We ran SevenNet-l3i5+D3(BJ) calculations in SevenNet for 17 crystals that contain oxygen. The table shows the resulting density and volume per atom.

```
crystal    structure  density (g/cm³)  volume per atom (Å³)
HfO2        fluorite           10.848                 10.74
Ta2O5           C2/c            8.630                 12.15
ZrTiPb2O6       Pmm2            7.720                 13.97
Ag4SO          P-43m            6.119                 21.69
SrAl2SnO6        R32            5.636                 10.50
LaScO3          P3m1            5.576                 13.81
Li2TaNbO6         C2            5.356                 11.90
SrZrO3        I4/mcm            5.333                 14.13
LaMgScO4        I4mm            5.263                 12.27
MgGeO3          Cmcm            5.237                  9.19
TaSbO5          I4mm            4.859                 18.68
YAl3O6            R3            4.555                  9.69
KScZr2O6        Amm2            4.200                 14.33
MgTiO3          C2/m            3.814                 10.46
ZrSiO4            P2            3.251                 15.60
HfSiO4         F-43m            3.221                 23.25
NaLi3C2O6      P-3m1            2.121                 10.69
```

The volume per atom ranges from 9.19 Å³ for MgGeO3 to 23.25 Å³ for HfSiO4. We see no clear pattern between volume per atom and density in this set. Density follows directly from mean atomic mass and volume per atom. It is their ratio. Using u and Å³, the ratio times 1.6605 is the density in g/cm³. The mean volume per atom is 10.64 Å³ for the 3 crystals that contain magnesium. It is 14.37 Å³ for all other entries. SrAl2SnO6 has a volume per atom of 10.50 Å³ and NaLi3C2O6 one of 10.69 Å³. Their density values, 5.636 g/cm³ and 2.121 g/cm³, lie well apart.